Here we have 7 crystals of space group Fm-3m, and the table gives their band gaps as we calculate them with PBE in CP2K. We take the crystal structures as relaxed beforehand with r2SCAN, and compute everything here on top of them. One column is not a calculated result: the mean atomic mass, which we read off the formula.

<table>
<tr><th>crystal</th><th>band gap (eV)</th><th>mean atomic mass (u)</th></tr>
<tr><td>Rb2PtCl6</td><td>1.804</td><td>64</td></tr>
<tr><td>Ba2YTaO6</td><td>3.408</td><td>64</td></tr>
<tr><td>ZrHfCd2O6</td><td>0.000</td><td>59</td></tr>
<tr><td>ZrHfZn2O6</td><td>0.000</td><td>50</td></tr>
<tr><td>SrTi2PbO6</td><td>1.870</td><td>49</td></tr>
<tr><td>HfTiGe2O6</td><td>1.723</td><td>47</td></tr>
<tr><td>Sr2CaMoO6</td><td>2.127</td><td>41</td></tr>
</table>

We find no clear link between band gap and mean atomic mass across this table. Among these crystals, 3 contain hafnium. Their band gap averages 0.574 eV, compared with 2.302 eV for the others.

These results leave open whether every crystal in the list can be made, and some of them exist only on paper.